The band gap and formation energy reported here for 10 crystals that contain gallium are calculated values. I obtained them with PBEsol, as implemented in Quantum ESPRESSO, and list them in the table. The mean atomic mass column requires no calculation, as it is determined by the formula of each crystal.

| crystal | structure | mean atomic mass (u) | band gap (eV) | formation energy (eV/atom) |
|---|---|---|---|---|
| AlGa2N3 | R3 | 34.7 | 2.56 | −0.90 |
| Ga3BN4 | P-43m | 34.5 | 2.52 | −0.61 |
| Sc4GaN5 | R3m | 32.0 | 2.47 | −1.47 |
| Al5GaSb6 | P3m1 | 77.9 | 0.63 | −0.12 |
| GaInSbP | Pmc2_1 | 84.3 | 0.27 | −0.17 |
| Ga2B2SbAsN2 | Pm | 48.2 | 0.00 | −0.12 |
| La2GaPd2As | Imm2 | 105.9 | 0.00 | −1.01 |
| GaSbAsN | I2_12_12_1 | 70.1 | 0.00 | 0.14 |
| Ga2SbAs | R3m | 84.0 | 0.00 | −0.19 |
| LaZnGa | P-6m2 | 91.3 | 0.00 | −0.51 |

The band gap and the mean atomic mass broadly run against each other in this table. A larger band gap usually comes with a lower mean atomic mass. I find a departure from this tendency in GaInSbP and Ga2B2SbAsN2. The band gap is 0.27 eV for GaInSbP and 0.00 eV for Ga2B2SbAsN2, so it is larger for GaInSbP, yet the mean atomic mass of GaInSbP, 84.3 u, is higher than the 48.2 u of Ga2B2SbAsN2. The 4 crystals that contain arsenic have a mean band gap of 0.00 eV, compared with 1.41 eV for the remaining ones.